Calculations with SIESTA at the PBE+D3 level supply the minimum direct gap and volume per atom of the 10 crystals that contain rubidium assembled in the table.

```json
[
  {"crystal": "Rb5PI2", "structure": "P4/mmm", "minimum direct gap (eV)": 0.9, "volume per atom (Å³)": 53.761},
  {"crystal": "RbI", "structure": "rock salt", "minimum direct gap (eV)": 3.9, "volume per atom (Å³)": 50.778},
  {"crystal": "RbBr", "structure": "rock salt", "minimum direct gap (eV)": 4.3, "volume per atom (Å³)": 43.144},
  {"crystal": "RbK5S6", "structure": "Amm2", "minimum direct gap (eV)": 1.8, "volume per atom (Å³)": 30.999},
  {"crystal": "CsRbF2", "structure": "P4/mmm", "minimum direct gap (eV)": 5.3, "volume per atom (Å³)": 25.484},
  {"crystal": "RbF", "structure": "rock salt", "minimum direct gap (eV)": 5.6, "volume per atom (Å³)": 23.078},
  {"crystal": "Rb2PbO3", "structure": "Cmcm", "minimum direct gap (eV)": 1.1, "volume per atom (Å³)": 21.136},
  {"crystal": "RbLaO2", "structure": "R-3m", "minimum direct gap (eV)": 3.5, "volume per atom (Å³)": 19.762},
  {"crystal": "RbClO3", "structure": "R3m", "minimum direct gap (eV)": 4.7, "volume per atom (Å³)": 17.163},
  {"crystal": "RbNaH2O2", "structure": "Pm", "minimum direct gap (eV)": 2.6, "volume per atom (Å³)": 16.051}
]
```

Knowing the minimum direct gap of a crystal in this set says little about its volume per atom, since the two vary without any evident pattern. Averaged over the 4 crystals that contain oxygen, the volume per atom is 18.528 Å³, while the other crystals average 37.874 Å³. The volume per atom spans the range from 16.051 Å³ for RbNaH2O2 to 53.761 Å³ for Rb5PI2.